### Crystals of four elements: net spin moments per atom

For 19 crystals of four elements, we calculated the net spin moments per atom with PBE in CP2K, and the results are collected in the table below. All calculations were performed on structures relaxed beforehand with PBEsol. The column of mean atomic masses follows from the composition alone and required no calculation.

| crystal | structure | mean atomic mass (u) | net moment per atom (μB) |
|---|---|---|---|
| ZrTi2NbO8 | C2/m | 34.0 | 0.055 |
| Ti2NbMoO8 | C2/m | 34.4 | 0.000 |
| NbV2MoO8 | Cmmm | 34.9 | 0.309 |
| SrCaMn2O5 | Pmmm | 35.3 | 0.763 |
| Sr2TiMnO6 | P4/mmm | 37.4 | 0.300 |
| Ba2CoSi2O7 | P-42_1m | 41.8 | 0.250 |
| La2MnAlO6 | P4/mmm | 45.6 | 0.377 |
| Cs2NaFeF6 | Fm-3m | 45.9 | 0.500 |
| Li2Fe2SbP | P4mm | 46.4 | 0.115 |
| ZrCuWO6 | P4_2nm | 48.3 | 0.111 |
| ZrFe2PbO6 | R3 | 50.6 | 0.000 |
| BaSrRu2O6 | Fm-3m | 52.3 | 0.327 |
| Ba2NiWO6 | Fm-3m | 61.3 | 0.200 |
| Zr3Ta2CrC6 | P3m1 | 63.3 | 0.000 |
| Fe4CoNi5Ru2 | I4mm | 64.8 | 1.273 |
| MgMnTeSe | Cm | 71.5 | 0.000 |
| InRePb2O6 | Fm-3m | 81.1 | 0.200 |
| MnPtTeSe | Pmma | 114.1 | 0.859 |
| TiNiBi2Te6 | R3 | 129.0 | 0.000 |

The 4 crystals that contain zirconium have a mean net spin moment per atom of 0.042 μB, compared with 0.365 μB for the rest. Within this set, the net spin moment per atom shows no evident dependence on the mean atomic mass.